### The Poisson's ratio, maximum zone-centre phonon frequency without LO shift and elastic constant C33 of crystals of space group I-4m2

The calculations cover 11 crystals of space group I-4m2. They were run with Stillinger-Weber in LAMMPS. The table collects the resulting Poisson's ratio, maximum zone-centre phonon frequency without LO shift and elastic constant C33.

| crystal | Poisson's ratio | max. phonon at Γ, no LO shift (cm⁻¹) | C33 (GPa) |
|---|---|---|---|
| Cd2HgTe3 | 0.3147 | 198.8 | 61 |
| Hg5TeSe2S2 | 0.3480 | 339.2 | 74 |
| Zn5Te4Se | 0.3237 | 304.3 | 83 |
| Hg3SeS2 | 0.3407 | 343.3 | 84 |
| Hg5SeS4 | 0.3413 | 346.5 | 87 |
| Cd5TeSe2S2 | 0.2580 | 372.4 | 88 |
| ZnHg4S5 | 0.3625 | 429.7 | 95 |
| ZnHg2S3 | 0.3675 | 434.9 | 97 |
| Zn5TeS4 | 0.3627 | 456.9 | 99 |
| Zn4HgS5 | 0.3731 | 462.3 | 102 |
| Zn5TeSe2S2 | 0.3388 | 443.1 | 106 |

Crystals with a higher maximum zone-centre phonon frequency without LO shift mostly have a higher Poisson's ratio as well. This is a tendency, not a strict rule. Compare Cd5TeSe2S2 with Hg5TeSe2S2. The maximum zone-centre phonon frequency without LO shift of Cd5TeSe2S2 is higher, 372.4 cm⁻¹ against 339.2 cm⁻¹. But the Poisson's ratio of Cd5TeSe2S2 is lower, 0.2580 against 0.3480.